The table lists the maximum zone-centre phonon frequency without LO shift and mean nearest-neighbour distance of 8 crystals of space group P6/mmm. All values were calculated with PBEsol in SIESTA.

| crystal | max. phonon at Γ, no LO shift (cm⁻¹) | mean nearest-neighbour distance (Å) |
|---|---|---|
| Ta | 156.54 | 2.696 |
| SrGa2 | 233.83 | 2.799 |
| LaGa3Pd2 | 241.50 | 2.729 |
| Mg2Bi | 252.95 | 3.093 |
| TiCu2 | 259.07 | 2.443 |
| SrCu5 | 283.64 | 2.566 |
| YCu5 | 311.65 | 2.531 |
| WS3 | 475.44 | 2.320 |

At 475.44 cm⁻¹, the maximum zone-centre phonon frequency without LO shift of WS3 is the highest in the set. At 156.54 cm⁻¹, that of Ta is the lowest. The data show a tendency for the maximum zone-centre phonon frequency without LO shift and the mean nearest-neighbour distance to move in opposite directions. A crystal with a higher maximum zone-centre phonon frequency without LO shift mostly has a smaller mean nearest-neighbour distance. A counterexample is found in Mg2Bi and Ta. With 252.95 cm⁻¹ against 156.54 cm⁻¹, Mg2Bi has the higher maximum zone-centre phonon frequency without LO shift. With 3.093 Å against 2.696 Å, its mean nearest-neighbour distance is still larger than that of Ta.